Calculated band gap, layer spacing, mean nearest-neighbour distance and ionisation energy for sheets that contain antimony

For 7 sheets that contain antimony, band gap, layer spacing, mean nearest-neighbour distance and ionisation energy were calculated with rVV10 using the unnamed code. The results are tabulated below.

| crystal | form | band gap (eV) | layer spacing (Å) | mean nearest-neighbour distance (Å) | ionisation energy (eV) |
|---|---|---|---|---|---|
| MnSb2F12 | 2 layers | 1.153 | 8.352 | 1.9498 | 7.9 |
| SbS2 | 2 layers | 1.172 | 5.235 | 2.3451 | 5.0 |
| SbSe2 | 2 layers | 0.742 | 5.065 | 2.5652 | 5.0 |
| SiSbTe3 | 4 layers | 0.456 | 7.088 | 2.6362 | 4.9 |
| GeSnSb4Se8 | 2 layers | 0.246 | 13.037 | 2.8567 | 5.3 |
| In2Bi2Sb2Te9 | 2 layers | 0.208 | 10.245 | 3.0399 | 5.3 |
| SnSb2Te4 | 2 layers | 0.360 | 14.048 | 3.1143 | 4.9 |

The band gap ranges from 0.208 eV for In2Bi2Sb2Te9 to 1.172 eV for SbS2. The mean nearest-neighbour distance and the band gap largely run against each other: a larger mean nearest-neighbour distance usually comes with a smaller band gap. One exception is SbS2 compared with MnSb2F12: its mean nearest-neighbour distance is larger (2.3451 Å against 1.9498 Å), but its band gap is larger (1.172 eV against 1.153 eV). The 3 crystals that contain tellurium have a mean band gap of 0.341 eV, the others one of 0.828 eV.